For this table we took 13 crystals of 5 elements and ran LDA calculations in SIESTA to get their mean nearest-neighbour distance and band gap.

| crystal | structure | mean nearest-neighbour distance (Å) | band gap (eV) |
|---|---|---|---|
| CdCuAgGeTe4 | I-4 | 2.60 | 0.0 |
| GaInSb2Te2Se4 | Cm | 2.79 | 0.0 |
| NbW2MoSe5S3 | Pm | 2.45 | 0.0 |
| Ni2AgAuPd2Sn2 | P3m1 | 2.48 | 0.0 |
| ReMo3TeSe2S5 | Pm | 2.43 | 0.0 |
| Rb3Ge3I6BrCl2 | Cm | 2.85 | 0.3 |
| Rb2SrSnIBr5 | Pmmm | 3.08 | 0.9 |
| Sc2AlGaInN5 | Imm2 | 2.12 | 1.4 |
| BaSrHfTiO6 | F-43m | 2.13 | 2.4 |
| MgCdWMoO8 | P2 | 1.88 | 2.5 |
| ZnAl2Ga2CdO8 | Imm2 | 1.94 | 2.7 |
| Na6Cr2BrClO8 | P4mm | 2.00 | 2.7 |
| BaSrZrHfO6 | Cm | 2.17 | 3.6 |

Looking down the mean nearest-neighbour distance column, Rb2SrSnIBr5 came out on top with 3.08 Å, while MgCdWMoO8 was at the other end with 1.88 Å. We saw band gap run against mean nearest-neighbour distance in the main, so that a larger mean nearest-neighbour distance usually went with a smaller band gap. Take Rb2SrSnIBr5 and NbW2MoSe5S3. Rb2SrSnIBr5 had a larger mean nearest-neighbour distance (3.08 Å vs. 2.45 Å) but a larger band gap (0.9 eV vs. 0.0 eV), which went against the trend.